Each of the 13 point defects in crystals that contain gallium in the table was calculated with r2SCAN+D3(BJ)-ATM using the unnamed code, and the columns give their gap between filled and empty levels and maximum shift of a host atom.

| crystal | crystal structure | defect | gap between filled and empty levels (eV) | max. shift of a host atom (Å) |
|---|---|---|---|---|
| Sc2GaInO6 | Cm | Ga-on-Sc antisite (site 2 of 2), cell of 30 atoms | 3.56 | 0.30 |
| GaAlN2 | Cm | Ga-on-Al antisite (site 3 of 3), cell of 48 atoms | 3.44 | 0.05 |
| Al3GaO6 | Cm | O vacancy (site 5 of 6), cell of 39 atoms | 3.14 | 0.20 |
| AlGa2InO6 | R3 | O vacancy (site 1 of 2), cell of 39 atoms | 2.63 | 0.47 |
| Ga2Ag2Te3S | C2 | S-on-Te antisite (site 1 of 2), cell of 32 atoms | 0.93 | 0.32 |
| ScGaCu2O4 | P-3m1 | Sc-on-Cu antisite, cell of 32 atoms | 0.50 | 0.13 |
| GaIn3Sb4 | I-42m | Ga vacancy, cell of 39 atoms | 0.00 | 0.33 |
| Ga3InSb4 | Amm2 | Ga interstitial, cell of 33 atoms | 0.00 | 0.18 |
| Al3Ga3Sb5As | Cm | As-on-Ga antisite (next to 1 As and 3 Sb), cell of 24 atoms | 0.00 | 0.16 |
| Ga2AsP | Pm | Ga vacancy (site 6 of 6), cell of 23 atoms | 0.00 | 0.13 |
| GaCuO2 | R-3m | Cu vacancy, cell of 27 atoms | 0.00 | 0.07 |
| Ga3InSb3As | Amm2 | Cu interstitial, cell of 33 atoms | 0.00 | 0.18 |
| GaCuSiSe4 | I-4 | Cu vacancy, cell of 34 atoms | 0.00 | 0.16 |

The gap between filled and empty levels does not follow the maximum shift of a host atom in any recognisable way here. The maximum shift of a host atom ranges from 0.05 Å for the Ga-on-Al antisite in GaAlN2 to 0.47 Å for the O vacancy in AlGa2InO6. The 5 crystals that contain indium have a mean maximum shift of a host atom of 0.29 Å, compared with 0.15 Å for the rest.